The density, density of states near the Fermi level and volume per atom given here for 6 crystals of space group P6_3/mmc that contain bismuth are computed values. They come from PBE calculations carried out with VASP 6.6.1. The mean atomic mass in the table comes from the formula alone. No calculation was needed for it.

| crystal | density (g/cm³) | mean atomic mass (u) | DOS within 0.2 eV of the Fermi level (states/eV per atom) | volume per atom (Å³) |
|---|---|---|---|---|
| Ti3Bi | 7.8 | 88.15 | 1.582 | 18.760 |
| TiCuBi | 9.4 | 106.80 | 0.847 | 18.788 |
| HgBiO2 | 9.1 | 110.39 | 0.583 | 20.254 |
| PbBiO2 | 9.1 | 112.04 | 0.498 | 20.339 |
| SrHgBi | 8.3 | 165.73 | 0.473 | 33.242 |
| Au2Bi | 14.9 | 200.97 | 0.377 | 22.457 |

The volume per atom of SrHgBi is the largest in this set, at 33.242 Å³. At the other end, Ti3Bi has a volume per atom of 18.760 Å³. The volume per atom generally decreases with increasing density of states near the Fermi level. This holds for most, though not necessarily all, of the crystals. An example against the trend is SrHgBi. Its density of states near the Fermi level of 0.473 states/eV per atom exceeds the 0.377 states/eV per atom of Au2Bi. Its volume per atom of 33.242 Å³ is nonetheless larger than that of Au2Bi, which is 22.457 Å³.